For 7 single layers, we calculated the density of states near the Fermi level, mean nearest-neighbour distance and work function with optB86b-vdW as implemented in VASP.

<table>
<tr><th>crystal</th><th>DOS within 0.2 eV of the Fermi level (states/eV per atom)</th><th>mean nearest-neighbour distance (Å)</th><th>work function (eV)</th></tr>
<tr><td>WTe2</td><td>0.2</td><td>2.733</td><td>4.58</td></tr>
<tr><td>TiSnSe3S</td><td>0.2</td><td>2.543</td><td>5.83</td></tr>
<tr><td>HfTeSe</td><td>0.2</td><td>2.740</td><td>4.90</td></tr>
<tr><td>ReSnSe2S2</td><td>0.2</td><td>2.477</td><td>5.44</td></tr>
<tr><td>GeSe2</td><td>0.3</td><td>2.586</td><td>5.72</td></tr>
<tr><td>VMoS4</td><td>0.5</td><td>2.361</td><td>6.10</td></tr>
<tr><td>TaTe2</td><td>0.7</td><td>2.799</td><td>4.58</td></tr>
</table>

There is a tendency for the work function to be smaller where the mean nearest-neighbour distance is larger. The tendency does not hold for TiSnSe3S and ReSnSe2S2. Although TiSnSe3S has a larger mean nearest-neighbour distance, 2.543 Å compared with 2.477 Å, its work function of 5.83 eV is larger than the 5.44 eV of ReSnSe2S2.